**Calculated maximum shift of a host atom and maximum gap near the Fermi level for point defects in crystals that contain cadmium**

The table lists the maximum shift of a host atom and maximum gap near the Fermi level of 10 point defects in crystals that contain cadmium, all calculated with r2SCAN+D3(BJ)-ATM in the unnamed code.

```
crystal,crystal structure,defect,max. shift of a host atom (Å),max. gap near the Fermi level (eV)
Cd2SnO4,Pbam,"Ti interstitial, cell of 29 atoms",1.04,0.950
Ga4CdO7,C2/c,"O interstitial, cell of 25 atoms",0.79,2.712
CdHg2Te2Se,P3m1,"Cd vacancy, cell of 23 atoms",0.33,0.308
Be4CdSe2S3,R3m,"Se-on-S antisite (site 1 of 3), cell of 40 atoms",0.09,2.605
Cd3Hg2Se2S3,R3m,"Hg-on-Se antisite (next to 4 Hg), cell of 40 atoms",0.56,0.711
MgCdSeS,P3m1,"S-on-Se antisite, cell of 36 atoms",0.12,2.029
BeCd3Se2S2,Cmm2,"F interstitial, cell of 33 atoms",2.05,1.744
CdO,P4_2/mnm,"O interstitial, cell of 33 atoms",0.86,0.373
Zn5CdTeSe5,Cm,"Se interstitial, cell of 37 atoms",1.04,1.460
Zn2CdO3,P6_3mc,"O vacancy (next to 3 Cd and 1 Zn), cell of 47 atoms",0.29,0.564
```

The maximum gap near the Fermi level spans from 0.308 eV for the Cd vacancy in CdHg2Te2Se to 2.712 eV for the O interstitial in Ga4CdO7. Sorting the crystals by maximum gap near the Fermi level gives no recognizable pattern in the maximum shift of a host atom.